**Films that contain magnesium compared by mean nearest-neighbour distance and surface energy**

SevenNet 0.13.0 calculations at the SevenNet-0 level gave the mean nearest-neighbour distance and surface energy of the 10 films that contain magnesium listed here.

```
crystal         crystal structure    film  mean nearest-neighbour distance (Å)  surface energy (J/m²)
MgZnO2(11-20)                 R3m   9.8 Å                                 1.95                   1.13
MgSc(110)               CsCl type  10.1 Å                                 3.07                   0.83
MgAl5(010)                   C2/m   4.4 Å                                 2.79                   0.82
MgZn2(10-10)             P6_3/mmc  13.4 Å                                 2.72                   0.65
MgGeAs2(110)                I-42d   6.3 Å                                 2.48                   0.54
Mg2Ag(001)                 I4/mmm  20.2 Å                                 2.88                   0.46
MgPbSeS(11-20)              P-6m2   5.9 Å                                 2.65                   0.41
Li5Mg(10-10)                P-62m   4.6 Å                                 3.05                   0.40
MgCdTeS(11-20)                R3m   8.6 Å                                 2.53                   0.27
MgHgSe2(11-20)                R3m   4.3 Å                                 2.55                   0.22
```

The largest mean nearest-neighbour distance belongs to MgSc(110), the smallest to MgZnO2(11-20). The surface energy does not follow the mean nearest-neighbour distance in any clear way here. MgSc(110) and Li5Mg(10-10) have nearly the same mean nearest-neighbour distance (3.07 Å and 3.05 Å) but clearly different surface energy: 0.83 J/m² against 0.40 J/m².